For 14 crystals with the Heusler structure I computed the heat capacity at 300 K, Poisson's ratio, elastic constant C44 and lattice parameter a using PET-OMAD-S as implemented in UPET 0.3.1. The values are collected below.

```
crystal  isobaric heat capacity at 300 K (J/(K·mol of atoms))  Poisson's ratio  C44 (GPa)  a (Å)
LuPd2Sn                                                 25.70           0.3808         47  6.621
ScInAu2                                                 25.17           0.3767         53  6.682
ScInAg2                                                 24.97           0.3536         62  6.676
ScGaPd2                                                 24.80           0.4052         46  6.292
Ni2AgSn                                                 24.60           0.3981         80  6.079
ScInCu2                                                 24.53           0.3014         73  6.316
ScInNi2                                                 24.26           0.3253         75  6.184
Ga2IrRu                                                 24.07           0.3117         98  5.999
ScAlCu2                                                 23.82           0.3152         65  6.127
LiAlAg2                                                 23.60           0.3182         59  6.237
Li2MgTl                                                 23.58           0.2509         37  6.670
NbWMo2                                                  23.45           0.3344         74  6.333
VGaFe2                                                  22.64           0.2809        132  5.645
LiAlCu2                                                 22.62           0.3093         82  5.815
```

There is a tendency for the heat capacity at 300 K to be higher in crystals whose Poisson's ratio is higher, but it does not hold for every pair. An exception I find is NbWMo2, whose Poisson's ratio (0.3344) is higher than that of ScInCu2 (0.3014) while its heat capacity at 300 K (23.45 J/(K·mol of atoms)) is lower than that of ScInCu2 (24.53 J/(K·mol of atoms)). The series ScInCu2 0.3014, ScInAg2 0.3536, ScInAu2 0.3767 shows the Poisson's ratio rising with each heavier element of the group. I get a mean Poisson's ratio of 0.2928 for the 3 crystals that contain lithium and 0.3439 for the remaining ones.